Given below: surface energy, mean nearest-neighbour distance and work function of 10 films with (110) faces. All values were calculated with PBEsol, using GPAW 26.7.0.

```
crystal	crystal structure	film	surface energy (J/m²)	mean nearest-neighbour distance (Å)	work function (eV)
In(110)	bcc	13.2 Å	0.46	3.1753	3.912
AuSn(110)	P4/mmm	19.5 Å	0.53	2.9535	4.380
LiCdAg2(110)	Heusler	6.9 Å	0.90	2.7189	4.049
TaVRu2(110)	P4/mmm	10.3 Å	2.90	2.5581	4.731
Ga2Cu(110)	antifluorite	10.2 Å	1.07	2.4876	4.517
TiVSi4(110)	F222	4.0 Å	2.09	2.4872	4.032
FeNi(110)	P4/mmm	8.7 Å	2.76	2.4500	4.724
TiAlCoCu(110)	Pmm2	8.7 Å	1.70	2.4087	4.492
VNiSi(110)	half-Heusler	9.6 Å	2.18	2.3044	4.768
CoSi2(110)	fluorite	5.6 Å	1.95	2.2842	4.958
```

Crystals with a larger mean nearest-neighbour distance mostly have a smaller work function. TaVRu2(110) and TiAlCoCu(110) go against this. TaVRu2(110) has the larger mean nearest-neighbour distance (2.5581 Å against 2.4087 Å), yet its work function is larger: 4.731 eV against 4.492 eV. AuSn(110) and TiVSi4(110) also depart from the tendency: the mean nearest-neighbour distance of AuSn(110), 2.9535 Å, is larger than that of TiVSi4(110), 2.4872 Å, but the work function of AuSn(110), 4.380 eV, is larger than that of TiVSi4(110), 4.032 eV. The largest mean nearest-neighbour distance belongs to In(110), at 3.1753 Å. The smallest belongs to CoSi2(110), at 2.2842 Å.